The band gap, density and mean nearest-neighbour distance of 7 crystals that contain caesium follow. They were calculated with GPAW, using PBE.

| crystal | structure | band gap (eV) | density (g/cm³) | mean nearest-neighbour distance (Å) |
|---|---|---|---|---|
| Cs2SnI3Cl3 | Fmm2 | 0.85 | 3.796 | 2.966 |
| CsRb | P4/mmm | 0.00 | 1.781 | 5.109 |
| Cs2HgO2 | I4/mmm | 2.14 | 5.495 | 2.363 |
| Cs4HCl2F | Cmmm | 3.47 | 3.740 | 3.139 |
| Cs2AlAuI6 | P4/mmm | 0.00 | 5.064 | 3.093 |
| Cs2LiLaBr6 | Fm-3m | 3.83 | 3.954 | 3.053 |
| CsCdIF2 | Pmmm | 2.17 | 4.911 | 2.662 |

The mean nearest-neighbour distance and the density tend to move in opposite directions. A larger mean nearest-neighbour distance usually comes with a lower density. An exception: Cs2AlAuI6 has a larger mean nearest-neighbour distance than Cs2SnI3Cl3 (3.093 Å against 2.966 Å). Its density is higher all the same (5.064 g/cm³ against 3.796 g/cm³). Cs2HgO2 has the highest density in the table, 5.495 g/cm³. CsRb has the lowest density, 1.781 g/cm³.